# Crystals that contain phosphorus: minimum direct gaps

Using r2SCAN as implemented in GPAW, the minimum direct gaps were computed for 11 crystals that contain phosphorus. The table summarizes these values. Structural relaxation was done separately, with PBE, before the properties were calculated. Unlike the other columns, the mean atomic mass is not calculated but is fixed by the chemical formula.

```
crystal       structure  minimum direct gap (eV)  mean atomic mass (u)
ScPO4          I4_1/amd                    5.254                 23.32
Al4GaP5             I-4                    2.427                 33.25
AlGa4P5              Cm                    2.347                 46.07
GaCuPCl             R3m                    1.778                 49.92
AlInAsP            Pmm2                    1.369                 61.92
Ga4As3P            P3m1                    0.920                 66.83
InP         zinc blende                    0.855                 72.90
AlInSbP            Pmm2                    0.520                 73.63
GaIn3As2P2           Cm                    0.334                 78.25
SrCa2BiP         P4/mmm                    0.435                 81.55
Ga4Sb3P           P-43m                    0.273                 84.39
```

A larger minimum direct gap usually goes together with a lower mean atomic mass in this table. Not every pair follows this rule. With 0.435 eV against 0.334 eV, SrCa2BiP has a larger minimum direct gap than GaIn3As2P2, but its mean atomic mass is higher: 81.55 u compared with 78.25 u. The values of minimum direct gap span the interval between Ga4Sb3P, at 0.273 eV, and ScPO4, at 5.254 eV.